**Lattice parameter b, Debye temperature and mean nearest-neighbour distance for a set of crystals of space group Cm that contain germanium**

I ran PBE calculations in GPAW for 6 crystals of space group Cm that contain germanium, and the table below gives the lattice parameter b, Debye temperature and mean nearest-neighbour distance that came out of them.

```
crystal,b (Å),elastic Debye temperature (K),mean nearest-neighbour distance (Å)
SiGe2C3,3.21,759,1.79
Si11Ge,3.89,587,2.37
GeSnS2,3.95,255,2.61
Ge3TeSeS,4.01,225,2.62
GeSnTeS,4.17,209,2.68
SiGe3Sn2,4.25,292,2.52
```

SiGe2C3 comes out with the highest Debye temperature in the table (759 K), and GeSnTeS with the lowest Debye temperature (209 K). The mean nearest-neighbour distance and the Debye temperature put the crystals in precisely opposite orders, with no crystal out of place. The 3 crystals that contain sulfur have a mean Debye temperature of 230 K, while the others average 546 K.